## Calculated mean nearest-neighbour distance and band gap of crystals that contain magnesium

This table gives calculated values of the mean nearest-neighbour distance and band gap for 12 crystals that contain magnesium. The calculations used PBE as implemented in VASP.

```
crystal,structure,mean nearest-neighbour distance (Å),band gap (eV)
Li2Mg,Cmcm,2.9349,0.00
MgAl2,Cmcm,2.9217,0.00
Mg2Zn,C2/c,2.9185,0.00
Mg4AgBi2Sb3,Pm,2.9111,0.00
MgAl2,I4/mmm,2.8943,0.00
Mg10Al3Cd,Cm,2.8902,0.00
MgZn,Fd-3m,2.8600,0.00
Mg2TeSe,P-6m2,2.8533,1.15
Mg3As2,Pn-3m,2.6913,0.53
LiMgAs,half-Heusler,2.6863,1.37
Li6MgCl8,Fm-3m,2.5458,6.02
Mg3Zn5S8,Pm,2.3646,2.42
```

There is a tendency for the band gap to be smaller where the mean nearest-neighbour distance is larger. One counterexample is Mg2TeSe, whose mean nearest-neighbour distance of 2.8533 Å is larger than that of Mg3As2 (2.6913 Å), although its band gap, 1.15 eV, is larger than the 0.53 eV of Mg3As2. The mean nearest-neighbour distance ranges from 2.3646 Å for Mg3Zn5S8 to 2.9349 Å for Li2Mg.